### Band gap and electron affinity computed for films that contain oxygen

We used GPAW 26.7.0 with PBEsol to calculate the band gap and electron affinity of 14 films that contain oxygen, and the table summarizes what came out. The crystal structures had been relaxed beforehand with PBE.

| crystal | crystal structure | film | band gap (eV) | electron affinity (eV) |
|---|---|---|---|---|
| HfO2(010) | P2_1/c | 10.4 Å | 1.986 | 1.8 |
| MgBeO2(11-20) | P3m1 | 7.6 Å | 3.404 | 2.0 |
| MgGeO3(0001) | R-3 | 18.6 Å | 3.590 | 2.2 |
| MgO(110) | rock salt | 4.5 Å | 1.238 | 3.3 |
| ZnBeO2(110) | I-42d | 9.1 Å | 2.583 | 3.8 |
| CaV2O6(110) | C2/m | 3.5 Å | 2.505 | 4.5 |
| CdO(110) | zinc blende | 5.5 Å | 0.845 | 4.8 |
| TiO2(001) | I4_1/amd | 12.1 Å | 1.395 | 4.9 |
| ZnO(10-10) | wurtzite | 11.4 Å | 0.852 | 5.1 |
| MgTi2O5(010) | Cmcm | 9.8 Å | 2.476 | 5.2 |
| SnO2(110) | – | 7 Å, Sn at the surface | 1.464 | 5.3 |
| TiSiO4(100) | Cmmm | 12.6 Å | 1.228 | 6.4 |
| GeO2(001) | P4_2/mnm | 8.7 Å | 0.254 | 6.6 |
| TiGeO4(010) | Cmmm | 9.8 Å | 0.568 | 7.0 |

- The largest band gap in the table belongs to MgGeO3(0001), at 3.590 eV, while GeO2(001) has the smallest, at 0.254 eV.
- There is a general tendency for the band gap to be smaller where the electron affinity is larger.
- MgTi2O5(010) and MgO(110) go against this tendency: with an electron affinity of 5.2 eV, MgTi2O5(010) exceeds MgO(110) (3.3 eV) in this respect, yet its band gap, 2.476 eV, is larger than that of MgO(110), 1.238 eV.
- The 4 crystals that contain magnesium have a mean band gap of 2.677 eV, compared with 1.368 eV for the others.